# A comparison of surface energy, work function and density of states near the Fermi level in films that contain palladium

The 12 films that contain palladium considered here were each calculated with PBEsol, using Quantum ESPRESSO, and their surface energy, work function and density of states near the Fermi level are collected in the table.

```
crystal         crystal structure    film  surface energy (J/m²)  work function (eV)  DOS within 0.2 eV of the Fermi level (states/eV per atom)
Pd4S(100)                 P-42_1c   7.7 Å                  1.589                 4.9                                                      0.649
NiPdSi(11-20)                P3m1   7.9 Å                  1.592                 5.0                                                      0.587
PdSi(001)                   P2_13   4.8 Å                  0.810                 4.8                                                      0.289
Pd2Si(10-10)                P-62m  11.2 Å                  1.717                 4.8                                                      0.269
ZnAl4Pd(11-20)               R-3m   4.2 Å                  1.253                 4.5                                                      0.487
CoPd(11-20)                  R-3m   5.3 Å                  2.079                 4.6                                                      1.229
NiPdSiGe(110)                Pmm2   9.3 Å                  0.917                 4.8                                                      0.273
PdPtSi(10-10)               P-62m  11.1 Å                  1.863                 5.0                                                      0.260
PdF2(001)                  rutile   3.5 Å                  0.587                 5.5                                                      0.518
PdSe2(010)                   Pa-3  12.7 Å                  0.355                 4.9                                                      0.460
NiPdGe(001)                P4/nmm  12.4 Å                  1.296                 4.4                                                      0.192
PdPb2(101)                 I4/mcm  11.1 Å                  0.641                 4.1                                                      0.476
```

No clear relation between density of states near the Fermi level and work function is apparent in this table. Among the crystals in the table, CoPd(11-20) has the highest density of states near the Fermi level, at 1.229 states/eV per atom, and NiPdGe(001) has the lowest density of states near the Fermi level, at 0.192 states/eV per atom.